**Films with (100) faces that contain arsenic: electron affinity, band gap and ionisation energy**

This table gathers the electron affinity, band gap and ionisation energy of 10 films with (100) faces that contain arsenic, all computed at the PBE+D3(BJ) level with VASP. The atomic positions and cell shapes come from a prior relaxation at the PBEsol level.

| crystal | crystal structure | film | electron affinity (eV) | band gap (eV) | ionisation energy (eV) |
|---|---|---|---|---|---|
| AlIn2As3(100) | Imm2 | 4.2 Å | 3.6 | 1.644 | 5.2 |
| Al3GaInAs5(100) | Imm2 | 8.1 Å | 4.1 | 0.920 | 5.0 |
| Ga2BSb2As(100) | Imm2 | 4.0 Å | 3.9 | 0.860 | 4.8 |
| Al2GaSb2As(100) | Imm2 | 8.5 Å | 4.1 | 0.828 | 4.9 |
| Ga2In3SbAs4(100) | Imm2 | 8.5 Å | 3.9 | 0.759 | 4.7 |
| AlGa2SbAs2(100) | Imm2 | 8.3 Å | 4.0 | 0.728 | 4.7 |
| Al2BSbAs2(100) | Imm2 | 7.8 Å | 4.5 | 0.703 | 5.2 |
| BaZnAsF(100) | P4/nmm | 6.3 Å | 2.8 | 0.647 | 3.5 |
| Ga3SbAs2(100) | I-4m2 | 10.3 Å | 4.1 | 0.543 | 4.6 |
| NaZnAs(100) | P4/nmm | 10.3 Å | 3.5 | 0.198 | 3.7 |

As a rule, though not without exceptions, the ionisation energy rises with the band gap. The trend fails for Ga2BSb2As(100) against Al2BSbAs2(100): Ga2BSb2As(100) leads in band gap (0.860 eV against 0.703 eV), but its ionisation energy is lower (4.8 eV against 5.2 eV). The 5 crystals that contain aluminium have a mean ionisation energy of 5.0 eV, the others one of 4.3 eV.